Let's start with the table. It holds the band gap, electronic permittivity and mean nearest-neighbour distance of 9 crystals that contain boron, all computed with PBE+D3(BJ) in VASP 6.6.1.

```
crystal            band gap (eV)  electronic relative permittivity  mean nearest-neighbour distance (Å)
AlB2PN2 (Cm)               0.613                               5.9                               1.5909
MgB2Cl8 (P-3m1)            3.521                               2.9                               1.9065
BSb (zinc blende)          0.724                              11.2                               2.2644
BP (zinc blende)           1.203                               9.2                               1.9509
MgB2H8 (P-3m1)             4.756                               2.7                               1.2728
MgB2Br8 (P-3m1)            2.120                               3.6                               2.0780
BN (wurtzite)              5.179                               4.6                               1.5594
AlBPN (R3m)                0.770                               7.2                               1.7646
MgB2F8 (P-3m1)             8.201                               1.8                               1.4579
```

The electronic permittivity is highest for BSb (11.2) and lowest for MgB2F8 (1.8). As a rough pattern, crystals with a higher electronic permittivity tend to have a smaller band gap, though not every pair follows it. One pair that breaks the pattern is BP and AlB2PN2. The electronic permittivity of BP is 9.2 and that of AlB2PN2 is 5.9, yet the band gap of BP, 1.203 eV, is larger than the 0.613 eV of AlB2PN2. A quick split helps here: the 4 crystals that contain magnesium come to 2.8 in mean electronic permittivity, the others to 7.6.